For 15 films that contain antimony, the minimum direct gap and ionisation energy were calculated with r2SCAN using VASP 6.6.1. The results are tabulated below. Structures used here came from an earlier relaxation with PBE.

```
crystal	crystal structure	film	minimum direct gap (eV)	ionisation energy (eV)
PbSbAsO6(11-20)	P312	10.4 Å	2.897	7.55
NaSbO3(10-11)	R-3	13.5 Å	2.291	6.65
GaIn2SbP2(11-20)	P3m1	4.3 Å	1.979	5.47
GaInSbP(11-20)	P3m1	4.3 Å	1.726	5.46
Sb4Te5Se(010)	C2/m	4.2 Å	1.671	5.17
LiSbSe2(010)	Cm	11.4 Å	0.831	5.13
CuSbSe2(010)	Pnma	6.1 Å	1.005	5.13
BiSb3Te3Se3(010)	Cm	8.3 Å	1.261	5.12
AlSb(110)	zinc blende	19.8 Å	1.556	5.06
Al2Ga2BiSb2As(11-20)	–	9 Å, As at the surface	0.888	4.92
Al4Ga2Sb3As3(100)	–	8 Å, Sb at the surface	1.186	4.87
InSb(110)	zinc blende	7.0 Å	1.034	4.81
PtSb2(001)	Pa-3	6.5 Å	0.352	4.79
GaSb(110)	zinc blende	17.6 Å	0.662	4.67
TlSbTe2(11-20)	R-3m	11.2 Å	0.324	4.45
```

Of the crystals in the table, PbSbAsO6(11-20) had the highest ionisation energy (7.55 eV) and TlSbTe2(11-20) the lowest ionisation energy (4.45 eV). Crystals with a higher ionisation energy mostly had a larger minimum direct gap as well. Against this tendency, the minimum direct gap of LiSbSe2(010) (0.831 eV) was smaller than that of Al4Ga2Sb3As3(100) (1.186 eV), even though LiSbSe2(010) had the higher ionisation energy (5.13 eV against 4.87 eV).